We calculated the mean nearest-neighbour distance and density of states near the Fermi level of 14 crystals that contain germanium using PBE as implemented in CP2K, and the results are collected in the following table.

<table>
<tr><th>crystal</th><th>structure</th><th>mean nearest-neighbour distance (Å)</th><th>DOS within 0.2 eV of the Fermi level (states/eV per atom)</th></tr>
<tr><td>Si4Ge2SnC3</td><td>I-4m2</td><td>2.091</td><td>0.14</td></tr>
<tr><td>TiWGeC</td><td>R3m</td><td>2.276</td><td>0.62</td></tr>
<tr><td>CoNi2PtSi2Ge2</td><td>Pm</td><td>2.340</td><td>0.32</td></tr>
<tr><td>Ni3RuSi2Ge2</td><td>Pm</td><td>2.359</td><td>0.28</td></tr>
<tr><td>TiCoNi2Ge4</td><td>Pm</td><td>2.415</td><td>0.57</td></tr>
<tr><td>NiPd2IrGe4</td><td>Pm</td><td>2.469</td><td>0.31</td></tr>
<tr><td>Si3Ge5Sn2</td><td>R3m</td><td>2.489</td><td>0.05</td></tr>
<tr><td>ZrNiPd2Ge4</td><td>Pm</td><td>2.497</td><td>0.50</td></tr>
<tr><td>TiNbSi2Ge2</td><td>F222</td><td>2.601</td><td>0.29</td></tr>
<tr><td>TiNbSi2Ge2</td><td>C2</td><td>2.606</td><td>0.30</td></tr>
<tr><td>RhGe</td><td>CsCl type</td><td>2.678</td><td>1.22</td></tr>
<tr><td>LiAg2Ge</td><td>Heusler</td><td>2.794</td><td>0.25</td></tr>
<tr><td>GeSn2Pb3</td><td>Imm2</td><td>2.863</td><td>0.20</td></tr>
<tr><td>La2Ge</td><td>P6_3/mmc</td><td>3.243</td><td>1.52</td></tr>
</table>

The mean nearest-neighbour distance is largest for La2Ge (3.243 Å) and smallest for Si4Ge2SnC3 (2.091 Å). The density of states near the Fermi level does not follow the mean nearest-neighbour distance in any evident way across this set.